The rows hold 7 crystals of two elements. Their Debye temperature, Drude plasma energy and c-axis product of resistivity and mean free path are calculated values, obtained with PBEsol in Quantum ESPRESSO.

```
crystal  structure  elastic Debye temperature (K)  Drude plasma energy (eV)  c-axis product of resistivity and mean free path (×10⁻¹⁶ Ω m²)
NbN        WC type                         783.85                     1.661                                                          74.167
MoSi2       I4/mmm                         759.36                     2.411                                                          41.952
AlCu     NiAs type                         433.39                     6.247                                                          11.704
FeNi        P4/mmm                         513.65                     6.519                                                           7.721
NiMo        P4/mmm                         452.48                     6.968                                                           7.117
PtIr        P4/mmm                         345.60                     8.690                                                           3.546
RhRu        P4/mmm                         554.60                     9.570                                                           3.873
```

NbN has the highest Debye temperature in the table, 783.85 K. PtIr has the lowest Debye temperature, 345.60 K. Debye temperature and c-axis product of resistivity and mean free path go together, as a rule. A higher Debye temperature mostly comes with a larger c-axis product of resistivity and mean free path. Compare RhRu with AlCu. The Debye temperature is 554.60 K for RhRu and 433.39 K for AlCu. The c-axis product of resistivity and mean free path is 3.873 ×10⁻¹⁶ Ω m² and 11.704 ×10⁻¹⁶ Ω m². So RhRu has the higher Debye temperature and yet the smaller c-axis product of resistivity and mean free path.